Calculations with PET-OMat-S in UPET gave the mean nearest-neighbour distance and surface energy listed here for 12 films with (11-20) faces.

```
crystal,crystal structure,film,mean nearest-neighbour distance (Å),surface energy (J/m²)
Ti4CrFe2Ni(11-20),R3m,6.3 Å,2.4649,2.135
Ni3Ge2(11-20),P-6m2,3.9 Å,2.3895,1.156
Al(11-20),hcp,7.1 Å,2.7586,0.902
BaHfN2(11-20),R3m,9.1 Å,2.1415,0.598
CaGa2As2(11-20),R-3m,4.0 Å,2.5364,0.543
AlGa2In2P5(11-20),R3m,4.0 Å,2.3599,0.519
HfZnSb2(11-20),R3m,6.8 Å,2.7211,0.354
In5Sb3As2(11-20),R3m,4.5 Å,2.7340,0.305
GaAgBrN(11-20),R3m,6.6 Å,2.1395,0.304
InAu2BiSb2(11-20),R3m,4.6 Å,2.7582,0.248
Pb5Se2S3(11-20),R-3m,8.5 Å,2.7998,0.239
InCuSe2(11-20),R3m,4.1 Å,2.4634,0.222
```

We saw no clear link between the surface energy and the mean nearest-neighbour distance of these crystals. At the top of the range in mean nearest-neighbour distance stood Pb5Se2S3(11-20) with 2.7998 Å, and at the bottom GaAgBrN(11-20) with 2.1395 Å.